Films with (11-20) faces that contain yttrium: band gap and surface energy

We consider 8 films with (11-20) faces that contain yttrium. Their band gap and surface energy, given in the table, are results of PBEsol calculations carried out in GPAW.

```
crystal        crystal structure   film  band gap (eV)  surface energy (J/m²)
YB2(11-20)                P6/mmm  9.8 Å          0.000                   2.31
Y2H2C(11-20)               P-3m1  5.4 Å          0.000                   1.74
YAuGe(11-20)              P6_3mc  8.8 Å          0.000                   1.48
Y(11-20)                     hcp  7.2 Å          0.000                   1.09
Y2MgC2(11-20)              P-6m2  3.7 Å          0.000                   0.90
YZrHCl(11-20)                R3m  5.3 Å          0.000                   0.89
YCuO2(11-20)                R-3m  3.5 Å          2.465                   0.87
YCuTe2(11-20)               P3m1  8.6 Å          1.082                   0.55
```

A larger band gap is generally accompanied by a lower surface energy in this table. One exception is YCuO2(11-20). Its band gap of 2.465 eV exceeds the 1.082 eV of YCuTe2(11-20), while its surface energy, at 0.87 J/m², is higher than that of YCuTe2(11-20), at 0.55 J/m².